Minimum optical phonon frequency, Debye temperature and maximum zone-centre phonon frequency without LO shift for crystals that contain ruthenium

I calculated the minimum optical phonon frequency, Debye temperature and maximum zone-centre phonon frequency without LO shift for 16 crystals that contain ruthenium with PBEsol, using GPAW 26.7.0, and list the results below.

| crystal | min. optical phonon at Γ (cm⁻¹) | elastic Debye temperature (K) | max. phonon at Γ, no LO shift (cm⁻¹) |
|---|---|---|---|
| Ru4SiGe3 (R3) | 126.98 | 429.22 | 413 |
| RuP2 (Pnnm) | 190.30 | 653.87 | 509 |
| RuW (WC type) | 121.99 | 389.99 | 171 |
| Al7Ru (Cmmm) | 120.21 | 429.41 | 372 |
| RuAsP (Pmn2_1) | 136.09 | 550.49 | 460 |
| AlNiRu (P3m1) | 121.35 | 485.31 | 375 |
| Al2PtRu (P4/mmm) | 134.05 | 446.82 | 338 |
| TiAlRu2 (Heusler) | 190.44 | 480.74 | 333 |
| TaNbRu2 (P4/mmm) | 106.32 | 351.33 | 205 |
| NiIrRu2 (P-6m2) | 129.09 | 453.15 | 264 |
| Ti2AlRu (P4/mmm) | 173.25 | 398.90 | 321 |
| NiPtRu2 (P-6m2) | 109.83 | 385.33 | 269 |
| RuSe2 (Pnnm) | 126.24 | 420.32 | 289 |
| Nb2RuMo (P4/mmm) | 124.31 | 415.94 | 262 |
| RuAs2 (Pnnm) | 128.99 | 478.36 | 305 |
| TiAlIrRu (P4mm) | 145.05 | 422.29 | 416 |

I find the largest value of Debye temperature for RuP2, 653.87 K, and the smallest for TaNbRu2, 351.33 K. Where the Debye temperature is higher, the maximum zone-centre phonon frequency without LO shift tends to be higher too. TiAlRu2 and TiAlIrRu go against this: TiAlRu2 has the higher Debye temperature of the two (480.74 K against 422.29 K), yet its maximum zone-centre phonon frequency without LO shift is lower (333 cm⁻¹ against 416 cm⁻¹). NiIrRu2 and Ti2AlRu likewise go against the tendency. Although NiIrRu2 has the higher Debye temperature of the two, at 453.15 K versus 398.90 K for Ti2AlRu, its maximum zone-centre phonon frequency without LO shift of 264 cm⁻¹ is lower than that of Ti2AlRu, which is 321 cm⁻¹. Nb2RuMo and TiAlIrRu have nearly the same Debye temperature (415.94 K and 422.29 K) but clearly different maximum zone-centre phonon frequency without LO shift (262 cm⁻¹ and 416 cm⁻¹).